## Maximum zone-centre phonon frequency without LO shift, Poisson's ratio and mean nearest-neighbour distance of selected crystals of space group C2/m

We report the maximum zone-centre phonon frequency without LO shift, Poisson's ratio and mean nearest-neighbour distance of 11 crystals of space group C2/m. All values were obtained from MACE-MPA-0 calculations performed with MACE.

```
crystal     max. phonon at Γ, no LO shift (cm⁻¹)  Poisson's ratio  mean nearest-neighbour distance (Å)
Ti3Pb2O8                                   650.6           0.3322                               2.0173
Y2Si2O7                                   1030.1           0.3105                               1.7580
SrLaGa8                                    219.1           0.2989                               2.7355
Sc2Ga2SiO8                                 814.9           0.2912                               1.8582
Pb6Se5S                                    165.2           0.2878                               3.0643
CoRu                                       222.2           0.2847                               2.5373
MnFe3Ni8                                   283.3           0.2804                               2.4981
HfTa2Mo2C5                                 641.6           0.2614                               2.1965
Ta6C5                                      685.1           0.2589                               2.1609
Sc3Al2InN6                                 580.3           0.2477                               2.1178
YSc5N6                                     644.7           0.1719                               2.2405
```

In general, the maximum zone-centre phonon frequency without LO shift is lower where the mean nearest-neighbour distance is larger, although the relation is not strict. A counterexample is given by YSc5N6 and Sc3Al2InN6. With a mean nearest-neighbour distance of 2.2405 Å, YSc5N6 exceeds Sc3Al2InN6 (2.1178 Å) in this respect, but its maximum zone-centre phonon frequency without LO shift, 644.7 cm⁻¹, is higher than the 580.3 cm⁻¹ found for Sc3Al2InN6.